### Computed band gaps of crystals of space group I-42d

We calculated the band gaps of 7 crystals of space group I-42d with LDA in GPAW 26.7.0, and the table collects the results. The structures used here had first been relaxed with PBEsol. The formula alone fixes the mean atomic mass, so this column is not a calculated result. With LDA, calculated band gaps tend to fall below the measured values.

```
crystal,mean atomic mass (u),band gap (eV)
Mg2GeO4,26.46,3.2
CdCN2,38.11,2.4
Mg2SnO4,33.05,2.0
KInS2,54.51,1.7
AlCuSe2,62.12,0.9
GaAgTe2,108.20,0.2
CuInS2,60.62,0.0
```

Crystals with a larger band gap mostly have a lower mean atomic mass. The tendency does not hold for CdCN2 and Mg2SnO4. Although CdCN2 has the larger band gap, 2.4 eV compared with 2.0 eV, its mean atomic mass of 38.11 u is higher than the 33.05 u of Mg2SnO4. Among these crystals, CuInS2 has the smallest band gap, 0.0 eV, while that of Mg2GeO4 is largest, 3.2 eV.